Calculated Poisson's ratio, band gap and mean nearest-neighbour distance are given for 10 crystals of space group C2/m. The calculations used r2SCAN+D3(BJ) and were run in the unnamed code.

| crystal | Poisson's ratio | band gap (eV) | mean nearest-neighbour distance (Å) |
|---|---|---|---|
| Hg3Bi2S2Cl8 | 0.3356 | 3.4 | 2.5855 |
| Hg3Sb2S2Cl8 | 0.3106 | 3.1 | 2.5052 |
| HfPtS4 | 0.2780 | 0.8 | 2.4380 |
| LiAsBr4 | 0.2541 | 2.2 | 2.6543 |
| NbMoS4 | 0.2507 | 0.0 | 2.4184 |
| BiAsTe3 | 0.2501 | 0.3 | 2.9064 |
| TiSn2Se2S4 | 0.2423 | 0.2 | 2.5329 |
| P2Te3 | 0.2299 | 0.0 | 2.7538 |
| TiSn2Te2S4 | 0.2296 | 0.0 | 2.5786 |
| ZrHf2Te2S4 | 0.2271 | 0.6 | 2.6109 |

The Poisson's ratio and the band gap broadly rise together: a higher Poisson's ratio usually comes with a larger band gap. NbMoS4 and ZrHf2Te2S4 do not follow this tendency. NbMoS4 has the higher Poisson's ratio (0.2507 against 0.2271), but its band gap (0.0 eV) is smaller than that of ZrHf2Te2S4 (0.6 eV). The Poisson's ratio ranges from 0.2271 for ZrHf2Te2S4 to 0.3356 for Hg3Bi2S2Cl8.